**Calculated defect formation energy and maximum gap near the Fermi level for oxygen interstitials**

For 13 oxygen interstitials, the defect formation energy and maximum gap near the Fermi level were calculated with r2SCAN, using GPAW 26.7.0. The results are collected in the table that follows.

| crystal | crystal structure | defect | defect formation energy (eV) | max. gap near the Fermi level (eV) |
|---|---|---|---|---|
| SrWO4 | I4_1/a | O interstitial, cell of 25 atoms | 1.42 | 4.332 |
| ZnCO3 | R-3c | O interstitial, cell of 41 atoms | 3.13 | 4.166 |
| LuYCl6 | P-6 | O interstitial, cell of 25 atoms | 0.58 | 3.881 |
| SiGe3O8 | C2 | O interstitial, cell of 25 atoms | 1.98 | 3.689 |
| ZrHf2TiO8 | I-42m | O interstitial, cell of 25 atoms | 1.95 | 3.492 |
| KNbO3 | R3m | O interstitial, cell of 36 atoms | 1.76 | 2.324 |
| BaTiO3 | Pm | O interstitial, cell of 31 atoms | 1.93 | 2.284 |
| SnO2 | I4_1/amd | O interstitial, cell of 31 atoms | 4.89 | 1.808 |
| ZnCdTe2 | P-4m2 | O interstitial, cell of 33 atoms | −0.44 | 1.430 |
| Zn3CdSeS3 | P3m1 | O interstitial, cell of 33 atoms | 0.01 | 1.278 |
| Al3BAs2P2 | P3m1 | O interstitial, cell of 33 atoms | −2.59 | 0.838 |
| Ba2ZnN2 | I4/mmm | O interstitial, cell of 26 atoms | −1.47 | 0.503 |
| GeSn2Te2Se | P3m1 | O interstitial, cell of 25 atoms | −0.77 | 0.316 |

The spread in maximum gap near the Fermi level is bounded by the O interstitial in GeSn2Te2Se, at 0.316 eV, and the O interstitial in SrWO4, at 4.332 eV. Broadly speaking, defect formation energy and maximum gap near the Fermi level increase together in this table. One departure from the rule concerns the O interstitial in SnO2 and the O interstitial in SrWO4. Although the O interstitial in SnO2 has the higher defect formation energy (4.89 eV, compared with 1.42 eV), its maximum gap near the Fermi level of 1.808 eV is smaller than the 4.332 eV of the O interstitial in SrWO4. Averaged over the 7 crystals that contain oxygen, the maximum gap near the Fermi level is 3.156 eV. For the remainder, the average is 1.374 eV. Only neutral defects are treated, and the energies assume that atoms are exchanged with the pure elements.